## Computed transverse speed of sound and density for crystals of three elements

For 14 crystals of three elements, I ran PBEsol calculations in VASP 6.6.1 and collected the transverse speed of sound and density in the table below.

\begin{tabular}{lrrr}
\hline
crystal & structure & transverse speed of sound (km/s) & density (g/cm³) \\
\hline
YSc2N3 & Immm & 5.41 & 4.986 \\
Zr2TiC3 & I4/mmm & 5.25 & 6.197 \\
LiNiH2 & P4/mmm & 3.97 & 4.533 \\
ZrPN3 & Amm2 & 3.88 & 3.762 \\
Mg2ZrO4 & I-42d & 2.76 & 3.574 \\
CaTa2O6 & P-31m & 2.75 & 6.946 \\
YInN2 & R3m & 2.46 & 5.767 \\
HfZn2Ge & P4/mmm & 2.44 & 10.031 \\
Ca2LiTl & Heusler & 2.19 & 4.389 \\
Hf2CN4 & P-3m1 & 1.99 & 8.365 \\
Y3In2Ag & P-3m1 & 1.89 & 6.715 \\
ZnCdTe2 & P-4m2 & 1.76 & 5.805 \\
Cd3TeS2 & P3m1 & 1.69 & 5.282 \\
Na4I3Br & Pm-3m & 1.63 & 3.682 \\
\hline
\end{tabular}

I could not find a consistent link between the transverse speed of sound and the density in these data.